The table below lists the density and minimum direct gap of 9 crystals of three elements, which I calculated with rev-vdW-DF2 in VASP. The mean atomic mass column comes straight from the formula, not from the calculations.

| crystal | structure | density (g/cm³) | minimum direct gap (eV) | mean atomic mass (u) |
|---|---|---|---|---|
| WTeSe | P6_3mc | 9.4 | 1.3 | 130.14 |
| WTeSe | Imm2 | 9.3 | 1.0 | 130.14 |
| W2TeS3 | Pmn2_1 | 8.1 | 0.7 | 98.58 |
| Pb2SeS | P4/mmm | 7.8 | 0.3 | 131.36 |
| MgGeTe3 | Pm | 5.3 | 0.3 | 95.95 |
| NbInF8 | Amm2 | 4.7 | 3.9 | 35.97 |
| MgGeO2 | Cm | 4.4 | 2.0 | 32.23 |
| In2AsBr | P-6m2 | 4.3 | 0.2 | 96.12 |
| AlPN2 | C2/m | 2.9 | 1.6 | 21.49 |

Of all entries, WTeSe (P6_3mc) comes out with the highest density (9.4 g/cm³). The lowest density is that of AlPN2, at 2.9 g/cm³. As a rule in this table, a higher density goes together with a higher mean atomic mass. One pair that does not fit is NbInF8 (density 4.7 g/cm³, mean atomic mass 35.97 u) and In2AsBr (density 4.3 g/cm³, mean atomic mass 96.12 u). The density of NbInF8 is higher, and still its mean atomic mass is lower. Why In2AsBr is less dense than NbInF8 despite its heavier atoms: each atom takes up more room (37.3 Å³ against 12.7 Å³). As density is mean atomic mass over volume per atom, this is the whole explanation. Averaged over the 3 crystals that contain tungsten, the density is 8.9 g/cm³. For the rest it is 4.9 g/cm³.